We calculated the band gap and effective electron mass of 6 crystals of four elements. The method was mBJ, and the program was VASP. The results are in the table. The geometries came from an earlier relaxation with r2SCAN. The mean atomic mass in the table followed directly from each formula.

```
crystal             band gap (eV)  mean atomic mass (u)  electron mass (mₑ)
Lu2ScAlO6 (I4/m)             5.59                    52                0.98
CsZnAs3O6 (R3)               4.40                    47                0.96
MgZnIn4O8 (F-43m)            3.63                    48                0.34
Sr3HfTi2O9 (P-3m1)           3.30                    45                0.88
ScGe3H3O6 (R3m)              2.82                    28                0.98
Y2Sc2AlN5 (C2/m)             1.23                    36                0.36
```

Mean atomic mass and band gap tended to rise together. A higher mean atomic mass usually came with a larger band gap. MgZnIn4O8 went against this. Its mean atomic mass was higher than that of CsZnAs3O6 (48 u against 47 u). Yet its band gap was smaller: 3.63 eV against 4.40 eV. The band gap ranged from 1.23 eV for Y2Sc2AlN5 to 5.59 eV for Lu2ScAlO6.